# Minimum optical phonon frequency and mean nearest-neighbour distance across crystals that contain silicon

The table lists minimum optical phonon frequency and mean nearest-neighbour distance for 13 crystals that contain silicon. All values were calculated with MACE-MPA-0 in MACE 0.3.16.

```
crystal	min. optical phonon at Γ (cm⁻¹)	mean nearest-neighbour distance (Å)
TiSiO4 (R-3m)	-190.6	1.6984
CaSiGe2S5 (Cm)	-319.7	2.3977
WSi2 (Fddd)	128.6	2.5483
BaSi2 (CdI2 type)	131.7	2.7460
TiTaSi2 (Pmm2)	44.8	2.5979
SiPbB2O6 (R-3)	83.2	1.5470
Co2IrRuSi8 (Pmmm)	61.3	2.3514
Co2PdSi6 (Immm)	88.8	2.3416
LaCrSi (P4/nmm)	72.1	2.6985
ZrRu6Si6 (P6/mmm)	-174.5	2.4371
Ir4SiGe3 (I4mm)	18.2	2.5241
Li2SiPb (P6_3/mmc)	-92.5	2.8650
MoSi3C4 (Cm)	107.8	1.9034
```

The mean nearest-neighbour distance ranges from 1.5470 Å for SiPbB2O6 to 2.8650 Å for Li2SiPb. Sorting by minimum optical phonon frequency gives no clear order in mean nearest-neighbour distance. The two look unrelated in this set.

In this table, imaginary phonon frequencies are written as negative numbers. If any are present, the structure is not stable in this form.